**Results for crystals of two elements: volume per atom, estimated Vickers hardness and Poisson's ratio**

This table summarises the volume per atom, estimated Vickers hardness and Poisson's ratio of 10 crystals of two elements. Each value comes from an r2SCAN calculation run in the unnamed code.

| crystal | volume per atom (Å³) | estimated Vickers hardness (GPa) | Poisson's ratio |
|---|---|---|---|
| InP (wurtzite) | 25.759 | 5.11 | 0.2870 |
| GeSn (P2_1) | 25.916 | 5.40 | 0.1970 |
| SiSn (P-6m2) | 27.148 | 6.25 | 0.2312 |
| GaAs (zinc blende) | 22.748 | 7.20 | 0.2298 |
| SiGe (C2/m) | 21.348 | 9.53 | 0.2008 |
| Si7Ge (Pmm2) | 20.444 | 10.18 | 0.2106 |
| Si3N4 (I-43d) | 9.551 | 24.87 | 0.2499 |
| Si5Ge (C2/m) | 20.552 | 10.08 | 0.2101 |
| SiSn5 (P-3m1) | 32.599 | 4.29 | 0.2511 |
| InN (wurtzite) | 15.595 | 8.52 | 0.3215 |

The highest estimated Vickers hardness in the table belongs to Si3N4, at 24.87 GPa, and the lowest to SiSn5, at 4.29 GPa. There is a broad tendency for a higher estimated Vickers hardness to go with a smaller volume per atom. SiSn and InP go against this tendency. SiSn has the higher estimated Vickers hardness (6.25 GPa against 5.11 GPa), yet its volume per atom is larger (27.148 Å³ against 25.759 Å³). The 3 crystals that contain tin have a mean estimated Vickers hardness of 5.31 GPa, compared with 10.78 GPa for the rest.